For 11 crystals that contain gallium, the band gap and effective electron mass given here come from WC calculations run in SIESTA 5.4.2. All crystal structures are those relaxed with PBEsol before the present runs. The formula alone fixes the mean atomic mass, so this column is not a computed result.

| crystal | structure | band gap (eV) | electron mass (mₑ) | mean atomic mass (u) |
|---|---|---|---|---|
| GaAlN2 | R-3m | 2.25 | 0.327 | 31.2 |
| LuGaO3 | Cm | 1.66 | 0.300 | 58.5 |
| GaP | zinc blende | 1.51 | 0.303 | 50.3 |
| MgGa4CdO8 | R3m | 1.38 | 0.213 | 38.8 |
| AlGaInN3 | Cm | 1.37 | 0.163 | 42.3 |
| Sc3Ga2N5 | C2/m | 1.06 | 0.468 | 34.4 |
| GaInP2 | P-4m2 | 1.05 | 0.088 | 61.6 |
| GaIn3P4 | P-43m | 0.92 | 0.070 | 67.3 |
| Ga5As4P | R3m | 0.72 | 0.047 | 67.9 |
| GaInN2 | R-3m | 0.42 | 0.283 | 53.1 |
| Sc2GaN3 | I4/mmm | 0.33 | 0.237 | 33.6 |

The effective electron mass ranges from 0.047 mₑ for Ga5As4P to 0.468 mₑ for Sc3Ga2N5. As a rule, though not strictly, the mean atomic mass falls as the effective electron mass rises in this table.

LuGaO3 and MgGa4CdO8 go against this tendency: LuGaO3 has the larger effective electron mass (0.300 mₑ against 0.213 mₑ), yet its mean atomic mass is higher (58.5 u against 38.8 u). For the 4 crystals that contain phosphorus, the mean effective electron mass comes to 0.127 mₑ, while the other crystals give 0.284 mₑ.